**Crystals of space group C2: densities of states near the Fermi level**

For 8 crystals of space group C2, the table gives the densities of states near the Fermi level as calculated with LDA in SIESTA. The structures come from a prior relaxation with PBEsol. We take the mean atomic mass from the formula, so it does not depend on the calculations.

```
crystal	DOS within 0.2 eV of the Fermi level (states/eV per atom)	mean atomic mass (u)
TaGaAs	0.420	108.5
RhRu	0.939	102.0
NbW2CN2	0.296	83.4
TiWSi2Ge2	0.418	72.2
HfTiSi2Ge2	0.339	71.3
TiNbSi2Ge2	0.284	57.0
ZrTiSi2Ge2	0.351	56.8
NbMoCN	0.173	53.7
```

Of all crystals listed, RhRu shows the highest density of states near the Fermi level, at 0.939 states/eV per atom, while NbMoCN shows the lowest, at 0.173 states/eV per atom. A higher density of states near the Fermi level largely goes together with a higher mean atomic mass, though not for every pair of crystals. The tendency does not hold for ZrTiSi2Ge2 and NbW2CN2. With a density of states near the Fermi level of 0.351 states/eV per atom, ZrTiSi2Ge2 exceeds NbW2CN2 (0.296 states/eV per atom) in this respect, but its mean atomic mass of 56.8 u is lower than that of NbW2CN2, which is 83.4 u.

These calculations do not establish that every crystal listed can be synthesised. Some are known only as theoretical structures.